Calculated band gap and ionisation energy for films with (10-10) faces

Below are band gap and ionisation energy of 12 films with (10-10) faces. None of the values is measured. They were computed in Quantum ESPRESSO 7.5 with PBEsol.

```
crystal,crystal structure,film,band gap (eV),ionisation energy (eV)
AlIn3N4(10-10),–,"12 Å, Al at the surface",0.472,5.25
BaP2C(10-10),R-3m,6.0 Å,0.174,3.68
ZnTe(10-10),P6_422,13.5 Å,0.746,4.90
GaInS3(10-10),R32,7.3 Å,1.432,6.36
InP(10-10),wurtzite,14.4 Å,0.907,5.15
Rb2LiRhCl6(10-10),P-3m1,6.0 Å,1.669,5.17
Pb6SeS5(10-10),P-3m1,7.3 Å,0.902,5.11
Ga2SbP(10-10),–,"8 Å, P at the surface",0.626,5.33
ScAl2GaO6(10-10),P-3m1,8.2 Å,2.442,6.23
InN(10-10),–,"12 Å, In at the surface",0.202,5.19
GeC(10-10),wurtzite,"11.2 Å, H-capped",2.505,4.37
Ge(10-10),R-3,"9.3 Å, H-capped",0.322,4.42
```

The ionisation energy and the band gap show no clear relation in this table. For band gap, GeC(10-10) leads with 2.505 eV. BaP2C(10-10) comes last with 0.174 eV. Compare Rb2LiRhCl6(10-10) and InN(10-10). Their ionisation energies are 5.17 eV and 5.19 eV, nearly equal. Their band gaps are 1.669 eV and 0.202 eV, clearly apart.